Calculations with PBE in CP2K have given us the density and mean nearest-neighbour distance of 13 crystals that contain tellurium, which are set out in the table below. The column for mean atomic mass is derived from the formulas alone and required no calculation.

```
crystal              density (g/cm³)  mean atomic mass (u)  mean nearest-neighbour distance (Å)
Ge2Pb2Te3Se (Pmmm)               7.0                 127.7                               3.0854
Pb2TeSe (Cm)                     7.5                 155.2                               3.0391
Ba2MgTe3 (P-6)                   3.6                 113.6                               2.9734
CdPbTe2 (P3m1)                   5.6                 143.7                               2.9498
CdTe (P3_221)                    6.1                 120.0                               2.8995
ScAuTe2 (R3m)                    6.2                 124.3                               2.7868
Zn3Cd4Te7 (Imm2)                 5.5                 109.9                               2.7579
Pd2Pt2Te2SeS (P3m1)              9.8                 121.2                               2.7043
InCuTe2 (I-42d)                  5.7                 108.4                               2.6838
Cd6TeSe3S2 (C2)                  5.1                  91.9                               2.6331
Bi4TeSeO4 (C2/m)                 9.0                 110.6                               2.5671
Mn2TeS (R3m)                     4.2                  67.4                               2.5104
Cd2TeO (P3m1)                    6.0                  92.1                               2.3976
```

There is a general tendency for the mean nearest-neighbour distance to be larger where the mean atomic mass is higher, even if not every crystal follows it. The comparison between ScAuTe2 and Ba2MgTe3 runs the other way. Although the mean atomic mass of ScAuTe2 is higher, at 124.3 u against 113.6 u, its mean nearest-neighbour distance is smaller, at 2.7868 Å against 2.9734 Å. With a mean atomic mass of 110.6 u against 108.4 u for InCuTe2, Bi4TeSeO4 too has the higher mean atomic mass of its pair, and yet its mean nearest-neighbour distance, at 2.5671 Å, is smaller than the 2.6838 Å found for InCuTe2. Among these crystals, Ge2Pb2Te3Se has the largest mean nearest-neighbour distance, at 3.0854 Å, while Cd2TeO has the smallest, at 2.3976 Å.